We calculate the minimum direct gaps of 13 crystals that contain nitrogen with LDA, running GPAW, and collect the results in this table. A prior relaxation with PBEsol provides the crystal structures for these calculations. The calculations do not produce the mean atomic mass. We compute it from the formula.

| crystal | minimum direct gap (eV) | mean atomic mass (u) |
|---|---|---|
| KCSN (Pbcm) | 3.88 | 24 |
| Sc5Al2N7 (C2/m) | 1.20 | 27 |
| YAl2InN4 (P3m1) | 1.34 | 39 |
| HfSi5N8 (R-3m) | 1.71 | 31 |
| Al2GaP2N (Imm2) | 0.76 | 33 |
| Sc4GaInN6 (Pm) | 1.00 | 37 |
| ZrSi5N8 (I-4) | 3.32 | 25 |
| AlGa2N3 (Cmc2_1) | 2.83 | 35 |
| Sc2Ga5InN8 (P-42m) | 2.15 | 42 |
| Si3N4 (P6_3/m) | 4.36 | 20 |
| HfC5N8 (I-4) | 1.42 | 25 |
| HgN2 (C2/m) | 0.86 | 76 |
| BN (zinc blende) | 8.73 | 12 |

BN has the largest minimum direct gap in the table, at 8.73 eV, and Al2GaP2N has the smallest, at 0.76 eV. In most cases, a crystal whose minimum direct gap is larger has a lower mean atomic mass. Compare Sc2Ga5InN8 with Sc5Al2N7: Sc2Ga5InN8 has a larger minimum direct gap (2.15 eV against 1.20 eV), and still its mean atomic mass is higher (42 u against 27 u).